Crystals that contain oxygen and their calculated formation energy and volume per atom

I ran MACE-MPA-0 calculations in MACE for 15 crystals that contain oxygen, and the table gives the resulting formation energy and volume per atom. Note that the mean atomic mass column comes from the chemical formula, not from the calculations.

| crystal | structure | formation energy (eV/atom) | mean atomic mass (u) | volume per atom (Å³) |
|---|---|---|---|---|
| GaInBi2O6 | P-3m1 | -1.24 | 69.8 | 15.3 |
| Cd4SiGeO8 | P3m1 | -1.69 | 48.5 | 14.1 |
| ZnBe2CdO4 | Pm | -1.95 | 32.5 | 10.2 |
| Si2GeSnO8 | P321 | -2.29 | 31.3 | 18.8 |
| LaIn3B4O12 | R32 | -2.46 | 35.9 | 11.9 |
| Si2SnO6 | C2 | -2.47 | 30.1 | 14.9 |
| Sr2ZrPbO6 | Pmm2 | -2.57 | 57.0 | 15.5 |
| KNaNb2O6 | R3m | -2.58 | 34.4 | 13.4 |
| HfPbO3 | I4/m | -2.69 | 86.7 | 17.7 |
| CaHf2PbO6 | Pmm2 | -3.09 | 70.0 | 14.3 |
| Sr2TiNbO6 | I4/m | -3.12 | 41.2 | 12.9 |
| HfSiO4 | C2 | -3.15 | 45.1 | 19.4 |
| ZrTiO4 | P2/c | -3.34 | 33.8 | 13.4 |
| HfTiO4 | P-42_1m | -3.42 | 48.4 | 11.7 |
| DyAlO3 | R-3c | -3.47 | 47.5 | 10.3 |

Within this table, knowing the mean atomic mass of a crystal tells one little about its volume per atom.